**Computed formation energy and band gap of crystals of space group Pm that contain sulfur**

The following table gives calculated formation energy and band gap for 12 crystals of space group Pm that contain sulfur. The calculations used rev-vdW-DF2 as implemented in VASP.

```
crystal	formation energy (eV/atom)	band gap (eV)
Zr2Sn2Se3S5	-0.9528	0.00
Ti2Sn2Se3S5	-0.8295	0.00
Al8Se7S	-0.7678	1.15
MoTeS	-0.5981	0.38
Ga8Se7S	-0.5838	0.74
Mo4Te4SeS3	-0.5689	0.48
CdSnSeS	-0.5127	0.00
In8Se7S	-0.4955	0.23
PtSnSe3S	-0.4060	0.16
Bi2Sb6SeS11	-0.3756	0.29
GeSnSb4Te5S3	-0.1882	0.00
Re4Te5SeS2	-0.0792	0.00
```

The band gap decreases steadily down the group in the series Al8Se7S 1.15 eV, Ga8Se7S 0.74 eV, In8Se7S 0.23 eV. No consistent trend connects the band gap with the formation energy in this table. Averaged over the 5 crystals that contain tin, the band gap is 0.03 eV, compared with 0.47 eV for the remaining entries.